**Maximum zone-centre phonon frequency without LO shift, mean nearest-neighbour distance, density and formation energy for a set of crystals that contain titanium**

Listed below are the maximum zone-centre phonon frequency without LO shift, mean nearest-neighbour distance, density and formation energy of 12 crystals that contain titanium, as calculated with SevenNet-l3i5 in SevenNet.

| crystal | structure | max. phonon at Γ, no LO shift (cm⁻¹) | mean nearest-neighbour distance (Å) | density (g/cm³) | formation energy (eV/atom) |
|---|---|---|---|---|---|
| Lu2TiAlO6 | Fm-3m | 921.99 | 2.0053 | 8.119 | -2.97 |
| SrTi2SnO6 | R32 | 767.36 | 2.0992 | 5.403 | -2.67 |
| Ba3Ti2PbO9 | Amm2 | 676.69 | 2.1490 | 6.670 | -2.60 |
| BaTiAl2O6 | P4/mmm | 1014.07 | 1.9905 | 5.318 | -2.53 |
| Sr2TiPbO6 | Amm2 | 701.41 | 2.0770 | 6.073 | -2.37 |
| TiAl2PbO6 | P-3m1 | 762.46 | 1.9219 | 5.756 | -2.36 |
| SrTiGa2O6 | R32 | 742.16 | 1.9405 | 5.434 | -2.17 |
| TiIrO4 | I-4m2 | 617.67 | 1.9753 | 6.853 | -1.72 |
| Zr3Hf2Ti3N8 | P2/m | 551.96 | 2.1919 | 8.216 | -1.72 |
| Ti2WN3 | Immm | 490.68 | 2.1151 | 9.041 | -1.14 |
| HfTiSi3Ge | C2 | 385.34 | 2.6285 | 6.815 | -0.50 |
| TiAl3 | I4/mmm | 321.93 | 2.7139 | 3.363 | -0.43 |

As a tendency, maximum zone-centre phonon frequency without LO shift drops as formation energy grows. Entries with a higher formation energy generally show a lower maximum zone-centre phonon frequency without LO shift. Against this tendency, TiAl2PbO6 has a higher formation energy than Ba3Ti2PbO9 (-2.36 eV/atom against -2.60 eV/atom) but a higher maximum zone-centre phonon frequency without LO shift (762.46 cm⁻¹ against 676.69 cm⁻¹). Of the entries, 8 contain oxygen. Their mean maximum zone-centre phonon frequency without LO shift is 775.48 cm⁻¹, while the remaining crystals average 437.48 cm⁻¹. The highest maximum zone-centre phonon frequency without LO shift in the table belongs to BaTiAl2O6, at 1014.07 cm⁻¹, and the lowest to TiAl3, at 321.93 cm⁻¹.